# Computed minimum direct gaps of crystals of three elements

Calculated values (G0W0@PBEsol, VASP 6.6.1) of the minimum direct gaps are listed for 9 crystals of three elements. Structural relaxation was done separately, with PBE. No calculation is needed for the mean atomic mass, which follows from the formula.

| crystal | minimum direct gap (eV) | mean atomic mass (u) |
|---|---|---|
| SrPbF4 (R-3m) | 7.37 | 62 |
| Na3LiI4 (P-43m) | 6.06 | 73 |
| CdCO3 (R-3c) | 5.54 | 34 |
| YTaO4 (P-4m2) | 4.18 | 56 |
| BaTiO3 (cubic perovskite) | 3.26 | 47 |
| Al3InN4 (Pm) | 3.22 | 31 |
| SnPbO3 (cubic perovskite) | 3.19 | 75 |
| KZnP (P6_3/mmc) | 1.45 | 45 |
| GaInN2 (P3m1) | 0.74 | 53 |

In this table, minimum direct gap and mean atomic mass show no clear relation. Minimum direct gap: maximum 7.37 eV (SrPbF4), minimum 0.74 eV (GaInN2). The minimum direct gap of Al3InN4, 3.22 eV, is close to that of SnPbO3, 3.19 eV. Their mean atomic masses, 31 u and 75 u, are not.